Table of formation energy and lattice parameter a for crystals of space group F-43m that contain oxygen

Below are the formation energy and lattice parameter a of 10 crystals of space group F-43m that contain oxygen. These were computed, not measured. We used SevenNet-l3i5 as run in SevenNet. The mean atomic mass was not a result of the calculations. It followed from the formula.

<table>
<tr><th>crystal</th><th>mean atomic mass (u)</th><th>formation energy (eV/atom)</th><th>a (Å)</th></tr>
<tr><td>Mg4SiSnO8</td><td>27</td><td>-2.46</td><td>8.441</td></tr>
<tr><td>CuSO4</td><td>27</td><td>-0.95</td><td>7.907</td></tr>
<tr><td>MgZnRh4O8</td><td>45</td><td>-1.07</td><td>8.653</td></tr>
<tr><td>SrCaHfTiO6</td><td>45</td><td>-3.20</td><td>8.036</td></tr>
<tr><td>BaSrTiNbO6</td><td>46</td><td>-2.94</td><td>8.116</td></tr>
<tr><td>BaSrTiSnO6</td><td>49</td><td>-2.65</td><td>8.142</td></tr>
<tr><td>SrCaZrHfO6</td><td>49</td><td>-3.22</td><td>8.303</td></tr>
<tr><td>BaSrZrNbO6</td><td>51</td><td>-2.96</td><td>8.350</td></tr>
<tr><td>BaZrNbSnO6</td><td>54</td><td>-2.53</td><td>8.352</td></tr>
<tr><td>BaSrHfNbO6</td><td>59</td><td>-3.03</td><td>8.296</td></tr>
</table>

MgZnRh4O8 had the largest lattice parameter a in the table, 8.653 Å. CuSO4 had the smallest, 7.907 Å. Knowing the lattice parameter a did not help to predict the formation energy here. The two were not clearly related. We followed one group downward: BaSrTiNbO6 8.116 Å, BaSrZrNbO6 8.350 Å, BaSrHfNbO6 8.296 Å. The lattice parameter a changed direction along the way.